Below are 10 point defects in crystals that contain nitrogen. For each, the table gives change in volume per atom and distance to the site's neighbours, calculated with PET-MAD-S 1.6 in UPET 0.3.1.

```
crystal     crystal structure                      defect  change in volume (%)  mean distance to neighbours (Å)
WN                   P6_3/mmc                      25% Bi                22.597                           2.8074
Hf2Ti3C2N3                R3m                    11.1% Cl                 3.922                           2.4695
Zr2NbN3                 P-3m1   S-doped, cell of 24 atoms                 3.843                           2.5056
MoN                  P6_3/mmc                       25% O                 1.332                           2.2655
Hf3TiC2N2                P4mm   F-doped, cell of 32 atoms                 1.038                           2.4453
TiMoCN                   P3m1   F-doped, cell of 32 atoms                 0.586                           2.3162
Hf3NbN4                 Pm-3m  Zr-doped, cell of 32 atoms                 0.328                           2.2888
ZrN                 rock salt  Hf-doped, cell of 32 atoms                -0.257                           2.2609
Sc3InN4                  C2/m  Ga-doped, cell of 32 atoms                -1.605                           2.2046
ScZr2CN2                 P3m1                      25% Nb                -2.398                           2.2622
```

The largest distance to the site's neighbours belongs to WN with 25% Bi (2.8074 Å). The smallest distance to the site's neighbours belongs to Ga-doped Sc3InN4 (2.2046 Å). Look at distance to the site's neighbours and change in volume per atom side by side. A larger distance to the site's neighbours usually comes with a larger change in volume per atom. F-doped TiMoCN goes against this. Its distance to the site's neighbours is larger than that of MoN with 25% O, 2.3162 Å against 2.2655 Å. Yet its change in volume per atom is smaller: 0.586 % against 1.332 %.